The table below lists the density of states near the Fermi level and substitution energy of 7 sulfur-doped crystals that contain phosphorus, all calculated with PBE in Quantum ESPRESSO 7.5.

```
crystal	crystal structure	defect	DOS within 0.4 eV of the Fermi level (states/eV per atom)	substitution energy (eV)
In3AsPN	P3m1	S-doped, cell of 24 atoms	0.103	-2.6
Al2PN	R-3m	S-doped, cell of 28 atoms	0.197	-0.7
AlGaPN	Pmm2	S-doped, cell of 32 atoms	0.071	-0.8
Ga2PN	P3m1	S-doped, cell of 36 atoms	0.059	-1.3
TiWPC	P-6m2	S-doped, cell of 32 atoms	0.397	-0.6
NiMoP	P-62m	S-doped, cell of 27 atoms	0.693	1.5
Mo4BP2C	P-3m1	S-doped, cell of 32 atoms	0.650	0.2
```

Of all the crystals in the table, S-doped NiMoP has the highest substitution energy, 1.5 eV, and S-doped In3AsPN the lowest, -2.6 eV. The density of states near the Fermi level and the substitution energy tend to rise together: where the density of states near the Fermi level is higher, the substitution energy is usually higher too. S-doped In3AsPN and S-doped AlGaPN go against this tendency. S-doped In3AsPN has the higher density of states near the Fermi level (0.103 states/eV per atom against 0.071 states/eV per atom), yet its substitution energy is lower: -2.6 eV against -0.8 eV. We treat the defects as neutral and take their energies for atoms exchanged with the pure elements.